9 crystals that contain manganese, each with its Poisson's ratio and density. The numbers come from my PBEsol calculations in the unnamed plane-wave code.

| crystal | Poisson's ratio | density (g/cm³) |
|---|---|---|
| ZrMn2 (cubic Laves) | 0.388 | 8.041 |
| MnAlCdAgO4 (I-4) | 0.440 | 5.693 |
| YMnGa (P4/nmm) | 0.313 | 6.247 |
| Sr2MnO3 (Immm) | 0.233 | 5.411 |
| Mn2Al (I4/mmm) | 0.238 | 6.758 |
| ScTaMnCo (P4mm) | 0.311 | 9.891 |
| Ca2TiMn2O8 (C2/m) | 0.312 | 4.029 |
| MnCoRhGe (F-43m) | 0.337 | 9.616 |
| Mn3Fe6Si2Ge (Immm) | 0.365 | 8.137 |

ScTaMnCo has the highest density in the table, 9.891 g/cm³. Ca2TiMn2O8 has the lowest, 4.029 g/cm³. The density and the Poisson's ratio show no clear connection here. Averaged over the 3 crystals that contain oxygen, the density is 5.044 g/cm³. For the others it is 8.115 g/cm³.